Results for crystals of two elements: maximum atomic spin moment and mean nearest-neighbour distance

Calculations with PBE in the unnamed plane-wave code give the maximum atomic spin moment and mean nearest-neighbour distance for each of the 7 crystals of two elements in the table.

<table>
<tr><th>crystal</th><th>max. spin moment of an atom (μB)</th><th>mean nearest-neighbour distance (Å)</th></tr>
<tr><td>V5O12 (C2)</td><td>0.64</td><td>1.701</td></tr>
<tr><td>VO2 (rutile)</td><td>0.83</td><td>1.922</td></tr>
<tr><td>MnB (Pnma)</td><td>1.81</td><td>1.982</td></tr>
<tr><td>MnNi3 (P4/mmm)</td><td>1.98</td><td>2.494</td></tr>
<tr><td>CrN (I4/mmm)</td><td>2.04</td><td>2.058</td></tr>
<tr><td>Fe7Si4 (P-6m2)</td><td>2.21</td><td>2.317</td></tr>
<tr><td>Fe4O5 (Cmcm)</td><td>3.60</td><td>2.025</td></tr>
</table>

Of the crystals in the table, MnNi3 has the largest mean nearest-neighbour distance (2.494 Å) and V5O12 has the smallest mean nearest-neighbour distance (1.701 Å). As a tendency, a larger maximum atomic spin moment goes with a larger mean nearest-neighbour distance. A few crystals may depart from it. Compare Fe4O5 with MnNi3: the maximum atomic spin moment is larger for Fe4O5 (3.60 μB) than for MnNi3 (1.98 μB), while the mean nearest-neighbour distance of Fe4O5 (2.025 Å) is smaller than that of MnNi3 (2.494 Å). This is an exception to the tendency.